### Computed band gap, maximum atomic spin moment and effective hole mass of crystals of space group P4/nmm

The following table presents the band gap, maximum atomic spin moment and effective hole mass of 6 crystals of space group P4/nmm, as calculated with r2SCAN using VASP.

\begin{tabular}{lrrr}
\hline
crystal & band gap (eV) & max. spin moment of an atom (μB) & hole mass (mₑ) \\
\hline
NaMnBi & 0.8 & 4.19 & 0.254 \\
LaMnBiO & 0.6 & 4.12 & 0.347 \\
LaMnSbO & 0.7 & 4.06 & 0.400 \\
BaMnSbF & 1.1 & 4.16 & 0.466 \\
LaMnAsO & 1.0 & 3.98 & 0.483 \\
LaMnPO & 1.0 & 3.85 & 0.662 \\
\hline
\end{tabular}

In general, the effective hole mass tends to be smaller where the maximum atomic spin moment is larger. BaMnSbF and LaMnBiO do not follow the tendency. The maximum atomic spin moment is 4.16 μB for BaMnSbF and 4.12 μB for LaMnBiO, so larger for BaMnSbF, while the effective hole mass of BaMnSbF (0.466 mₑ) is larger than that of LaMnBiO (0.347 mₑ). The effective hole mass ranges from 0.254 mₑ for NaMnBi to 0.662 mₑ for LaMnPO. The series LaMnPO 0.662 mₑ, LaMnAsO 0.483 mₑ, LaMnSbO 0.400 mₑ, LaMnBiO 0.347 mₑ, in which one element is exchanged for heavier members of its group, shows an effective hole mass that decreases at each step.